**Crystals of two elements compared by minimum direct gaps**

In this section we look at 15 crystals of two elements, whose minimum direct gaps were calculated with TASK in GPAW 26.7.0 and are given in the table below. The crystal structures used here had been relaxed beforehand with PBE. The column for the mean atomic mass requires no calculation, as it is given by the formula of each crystal.

| crystal | structure | minimum direct gap (eV) | mean atomic mass (u) |
|---|---|---|---|
| CsI | CsCl type | 6.5 | 129.9 |
| SrTe2 | Pa-3 | 2.5 | 114.3 |
| GaSb | zinc blende | 0.5 | 95.7 |
| InAs | wurtzite | 0.4 | 94.9 |
| PbF2 | fluorite | 6.4 | 81.7 |
| AlSb | zinc blende | 2.7 | 74.4 |
| SiSn | C2/c | 1.0 | 73.4 |
| HfO2 | I4_1/amd | 6.1 | 70.2 |
| InN | wurtzite | 0.4 | 64.4 |
| WO3 | ReO3 type | 2.3 | 58.0 |
| BAs | zinc blende | 3.5 | 42.9 |
| ZrO2 | P2_1/c | 4.9 | 41.1 |
| ZrO2 | I4_1/amd | 5.3 | 41.1 |
| TiO2 | P4_2/nmc | 3.3 | 26.6 |
| LiH | rock salt | 5.4 | 4.0 |

Within this set of crystals, the minimum direct gap and the mean atomic mass vary without any clear connection between them.